Below, the Debye temperature and elastic constant C44 of 18 crystals that contain rubidium are shown. These values were obtained from r2SCAN calculations in VASP 6.6.1. No calculation gives the mean atomic mass. It is read from the formula.

| crystal | elastic Debye temperature (K) | mean atomic mass (u) | C44 (GPa) |
|---|---|---|---|
| Rb2NbSbO6 (Fm-3m) | 644 | 48.2 | 118.7 |
| RbIO3 (R3m) | 240 | 52.1 | 18.7 |
| Rb2TiCl6 (Fm-3m) | 187 | 47.9 | 10.7 |
| RbMg4As2P (P4/mmm) | 277 | 45.4 | 7.1 |
| RbCdBr3 (cubic perovskite) | 180 | 87.5 | 10.7 |
| Rb2PtI6 (Fm-3m) | 104 | 125.3 | 7.8 |
| RbH (rock salt) | 199 | 43.2 | 7.1 |
| RbAu (CsCl type) | 118 | 141.2 | 10.9 |
| Rb2PtCl6 (Fm-3m) | 168 | 64.3 | 10.9 |
| RbMnF3 (cubic perovskite) | 380 | 39.5 | 30.6 |
| RbMgF3 (cubic perovskite) | 487 | 33.4 | 55.7 |
| Rb2PbCl6 (Fm-3m) | 151 | 65.6 | 9.4 |
| Rb2TaNbO6 (Fm-3m) | 617 | 54.1 | 116.5 |
| Rb2NbBiO6 (Fm-3m) | 544 | 56.9 | 92.7 |
| Rb2KAlF6 (Fm-3m) | 327 | 35.1 | 15.0 |
| Rb2Se (antifluorite) | 137 | 83.3 | 6.1 |
| RbCl (rock salt) | 174 | 60.5 | 4.8 |
| RbBiO3 (cubic perovskite) | 435 | 68.5 | 63.2 |

At the top of the range in Debye temperature stands Rb2NbSbO6, with 644 K. At the bottom stands Rb2PtI6, with 104 K. A tendency is seen between Debye temperature and elastic constant C44. Where the Debye temperature is higher, the elastic constant C44 is mostly higher too. One exception is RbMg4As2P compared with RbAu: RbMg4As2P has the higher Debye temperature of the two (277 K against 118 K), yet its elastic constant C44 is lower (7.1 GPa against 10.9 GPa).